# Crystals that contain aluminium compared by band gap and formation energy

Using Quantum ESPRESSO and PBEsol, the band gap and formation energy were calculated for 7 crystals that contain aluminium, as listed in the table below.

| crystal | band gap (eV) | formation energy (eV/atom) |
|---|---|---|
| TiAl2N3 (Pmmn) | 0.00 | -1.51 |
| MgAlB4 (Immm) | 0.00 | -0.13 |
| Al7GaAg4 (R3m) | 0.00 | -0.03 |
| Al7Ag (Pmmm) | 0.00 | -0.01 |
| Al2Ga3Sb2As3 (R3m) | 0.00 | -0.23 |
| AlAg12SiSb2 (Fmm2) | 0.00 | 0.03 |
| AlGaSb2N4 (P3m1) | 0.00 | -0.10 |

The highest formation energy belongs to AlAg12SiSb2, and the lowest to TiAl2N3. The formation energy does not follow the band gap in any clear way here.